**Calculated density of states near the Fermi level and substitution energy for point defects in crystals that contain tantalum**

This table records the calculated density of states near the Fermi level and substitution energy for 17 point defects in crystals that contain tantalum. All calculations were done with r2SCAN in the unnamed plane-wave code.

```
crystal      crystal structure                      defect  DOS within 0.4 eV of the Fermi level (states/eV per atom)  substitution energy (eV)
Ta2Si                   I4/mcm  As-doped, cell of 24 atoms                                                       0.55                      0.91
TaNbC2                      Cm  Ti-doped, cell of 24 atoms                                                       0.32                     −0.94
Ti3Ta3Al2C4              P-3m1  Nb-doped, cell of 48 atoms                                                       0.30                      0.15
TaPd3                   I4/mmm  Ag-doped, cell of 36 atoms                                                       0.38                      1.22
TiTa3C4                   Pmmm  Hf-doped, cell of 32 atoms                                                       0.28                     −0.78
Ta2NbC3                  P-3m1   V-doped, cell of 24 atoms                                                       0.33                      0.53
Ta2VC3                    Immm  Ti-doped, cell of 30 atoms                                                       0.39                     −0.94
TaWMoP3                   P3m1   S-doped, cell of 24 atoms                                                       0.42                      0.48
TaAgS3                    Cmcm  Mo-doped, cell of 30 atoms                                                       0.12                      2.12
TaC                  rock salt   S-doped, cell of 54 atoms                                                       0.31                      1.42
TaAlCo2                Heusler  Ni-doped, cell of 32 atoms                                                       0.20                      0.12
TaWC                      P3m1   O-doped, cell of 27 atoms                                                       0.38                      0.01
TiTaSi4                   F222  Sc-doped, cell of 36 atoms                                                       0.25                      0.55
TaIrO4                  Pmn2_1  Ti-doped, cell of 24 atoms                                                       0.30                     −1.56
Zr2Ta5C7                  C2/m   V-doped, cell of 28 atoms                                                       0.31                      0.86
TiTaAl2                 P4/mmm  Zn-doped, cell of 32 atoms                                                       0.56                      0.53
ZrTa5C6                  P-3m1   N-doped, cell of 48 atoms                                                       0.29                     −0.74
```

Zn-doped TiTaAl2 gave the highest density of states near the Fermi level of all the crystals listed (0.56 states/eV per atom), and Mo-doped TaAgS3 gave the lowest density of states near the Fermi level (0.12 states/eV per atom). No clear connection between the substitution energy and the density of states near the Fermi level was found in this set.

The defect energies were for neutral defects, with atoms added or removed by exchange with the pure elements.